The table below lists mean nearest-neighbour distance and density of states near the Fermi level for 11 films with (001) faces. These are calculated values, obtained with PBE using GPAW 26.7.0.

```
crystal	crystal structure	film	mean nearest-neighbour distance (Å)	DOS within 0.2 eV of the Fermi level (states/eV per atom)
Ti(001)	fcc	10.3 Å	2.807	1.979
Ni(001)	fcc	8.8 Å	2.451	1.685
Nb(001)	bcc	16.5 Å	2.806	1.275
TiSiGe(001)	C2/c	4.3 Å	2.532	0.758
Mn3AsP2(001)	–	9 Å, As at the surface	2.301	0.686
TiAl4(001)	–	10 Å, Al at the surface	2.720	0.644
PdWSi(001)	Pnma	3.7 Å	2.431	0.611
BaPtGe(001)	P2_13	10.3 Å	2.677	0.575
VO2(001)	rutile	7.1 Å	1.840	0.450
HfTi4N5(001)	Immm	22.9 Å	2.102	0.450
NiB(001)	Cmcm	4.5 Å	1.932	0.347
```

Crystals with a larger mean nearest-neighbour distance tend to have a higher density of states near the Fermi level as well, though this is a tendency rather than a strict rule. TiAl4(001) goes against this. Its mean nearest-neighbour distance is larger than that of Ni(001) (2.720 Å against 2.451 Å), yet its density of states near the Fermi level is lower (0.644 states/eV per atom against 1.685 states/eV per atom). Ni(001) and PdWSi(001) almost match in mean nearest-neighbour distance (2.451 Å, 2.431 Å), and still the density of states near the Fermi level separates them clearly (1.685 states/eV per atom, 0.611 states/eV per atom).